The following table collects the calculated shear modulus, elastic constant C11 and lattice parameter a of 19 crystals of space group F-43m that contain ruthenium. The calculations were carried out in UPET at the PET-OMAD-S level.

| crystal | shear modulus (GPa) | C11 (GPa) | a (Å) |
|---|---|---|---|
| MgZrGaRu | 35.2 | 145.97 | 6.42 |
| TiTaRuW | 81.2 | 348.87 | 6.26 |
| NbRuMo2 | 86.7 | 369.06 | 6.26 |
| GaAgPtRu | 47.1 | 232.65 | 6.16 |
| TaRuWMo | 101.0 | 387.30 | 6.27 |
| HfInIrRu | 102.6 | 317.66 | 6.40 |
| NbAlAgRu | 16.4 | 179.36 | 6.28 |
| ZrAl2Ru | 34.2 | 159.48 | 6.32 |
| TaAlAgRu | 22.2 | 194.11 | 6.27 |
| HfAl2Ru | 29.7 | 158.09 | 6.30 |
| HfAlIrRu | 114.2 | 372.65 | 6.22 |
| TiAlAgRu | 32.9 | 179.73 | 6.17 |
| TaRuW2 | 108.0 | 392.72 | 6.29 |
| TiAl2Ru | 44.6 | 171.60 | 6.11 |
| TiAgPtRu | 26.6 | 206.49 | 6.21 |
| TaNbRuW | 100.1 | 382.29 | 6.33 |
| TiAlIrRu | 124.9 | 387.84 | 6.04 |
| HfTlIrRu | 86.1 | 279.57 | 6.45 |
| AlAgPtRu | 53.7 | 232.97 | 6.15 |

With respect to the lattice parameter a, the extremes are HfTlIrRu at 6.45 Å and TiAlIrRu at 6.04 Å. The elastic constant C11 gives no reliable indication of the lattice parameter a in this set. The series TiAl2Ru 6.11 Å, ZrAl2Ru 6.32 Å, HfAl2Ru 6.30 Å differs in one element only, taken from successive periods of the same group. The lattice parameter a is not monotonic along it.